**Results for films with (110) faces: ionisation energy and band gap**

This table gives the ionisation energy and band gap of 9 films with (110) faces. All values were calculated with r2SCAN using the unnamed plane-wave code. The structures used here are those obtained from an earlier relaxation with PBE.

\begin{tabular}{lrrrr}
\hline
crystal & crystal structure & film & ionisation energy (eV) & band gap (eV) \\
\hline
GeO2(110) & rutile & 15.9 Å & 8.2 & 1.723 \\
Cu2P2O7(110) & C2/m & 15.6 Å & 6.7 & 0.512 \\
InCuSe2(110) & I-42d & 4.1 Å & 5.4 & 1.403 \\
InAs(110) & zinc blende & 15.3 Å & 5.1 & 0.674 \\
Pb6Te2SeS3(110) & P2/m & 11.5 Å & 4.8 & 0.739 \\
GeSn(110) & zinc blende & 11.0 Å, H-capped & 4.6 & 0.574 \\
Na5La3Lu2O10(110) & – & 8 Å, Lu at the surface & 4.5 & 2.515 \\
Sn4PbTe4Se(110) & I4mm & 9.6 Å & 4.5 & 0.648 \\
Na5La3Sm2O10(110) & – & 8 Å, Sm at the surface & 3.5 & 1.006 \\
\hline
\end{tabular}

I obtain the highest ionisation energy for GeO2(110), with 8.2 eV, and the lowest for Na5La3Sm2O10(110), with 3.5 eV. For these crystals, knowing the ionisation energy says little about the band gap.